## Calculated Poisson's ratio, lattice parameter a, Young's modulus and bulk modulus of crystals of space group P2/m that contain tellurium

The following table holds calculated Poisson's ratio, lattice parameter a, Young's modulus and bulk modulus for 6 crystals of space group P2/m that contain tellurium. We run all calculations with MACE-MPA-0+D3(BJ) in MACE 0.3.16.

```
crystal	Poisson's ratio	a (Å)	Young's modulus (GPa)	bulk modulus (GPa)
As4Te4SeS	0.351	6.82	22.2	24.8
Sb4Te4SeS	0.264	7.23	44.8	31.6
Sb4Te5Se	0.288	7.31	45.3	35.5
BiSbTe3	0.296	7.51	46.7	38.1
LiInBi4Sb4Te14	0.298	7.46	46.9	38.8
NaSbTeSe	0.274	7.35	49.1	36.1
```

As a rule, where the bulk modulus is higher, the lattice parameter a is larger too. One departure is seen for LiInBi4Sb4Te14, whose bulk modulus of 38.8 GPa is higher than the 38.1 GPa of BiSbTe3, while its lattice parameter a of 7.46 Å is smaller than the 7.51 Å of BiSbTe3. Of all crystals in the table, BiSbTe3 has the largest lattice parameter a (7.51 Å) and As4Te4SeS the smallest (6.82 Å). Whether all of these crystals can be made remains open, since calculations of this kind do not show it. Some exist only on paper.